Films that contain nitrogen: mean nearest-neighbour distance and ionisation energy

Using VASP with HSE06, we computed the mean nearest-neighbour distance and ionisation energy of 9 films that contain nitrogen. The table gives the values.

| crystal | crystal structure | film | mean nearest-neighbour distance (Å) | ionisation energy (eV) |
|---|---|---|---|---|
| ScGaN2(10-10) | R-3m | 3.6 Å | 1.96 | 4.703 |
| TaNO(110) | P2_1/c | 7.0 Å | 1.96 | 6.044 |
| SiN2(001) | Pa-3 | 11.1 Å | 1.59 | 6.668 |
| AlBN2(11-20) | R3m | 8.5 Å | 1.59 | 5.778 |
| Mg3BN3(110) | P4/mmm | 6.5 Å | 1.74 | 4.449 |
| InAlN2(010) | Pna2_1 | 13.3 Å | 1.92 | 6.197 |
| SiGeN2O(010) | Cc | 5.6 Å | 1.66 | 7.177 |
| ScBN2(11-20) | P3m1 | 9.1 Å | 1.60 | 2.979 |
| AlBPN(11-20) | P3m1 | 6.3 Å | 1.69 | 5.765 |

In this table, the ionisation energy and the mean nearest-neighbour distance showed no clear relation to each other.